Sheets that contain chlorine: computed electron affinity, band gap and ionisation energy

We calculate the electron affinity, band gap and ionisation energy of 8 sheets that contain chlorine with LDA, using SIESTA, and collect the results in the table below. Before these calculations, we relax the crystal structures with PBE+D3(BJ).

```
crystal               form  electron affinity (eV)  band gap (eV)  ionisation energy (eV)
MgZnCl4       single layer                   3.142           5.00                    8.14
NbS2Cl2           2 layers                   4.279           1.42                    5.70
Re3S4Cl           2 layers                   5.525           1.31                    6.83
Zr2TiSnN4Cl4  single layer                   5.538           1.29                    6.82
Re3Se4Cl          2 layers                   5.318           1.10                    6.42
ZrCl2         single layer                   3.221           0.99                    4.21
Li2ReCl6          2 layers                   5.710           0.67                    6.38
CuTe2Cl           2 layers                   4.675           0.65                    5.32
```

The table shows a tendency for the band gap to increase with the ionisation energy. A case that does not fit is the comparison of Zr2TiSnN4Cl4 (ionisation energy 6.82 eV, band gap 1.29 eV) with NbS2Cl2 (ionisation energy 5.70 eV, band gap 1.42 eV), where the higher ionisation energy is accompanied by a smaller band gap. The largest value of the band gap belongs to MgZnCl4 (5.00 eV) and the smallest to CuTe2Cl (0.65 eV).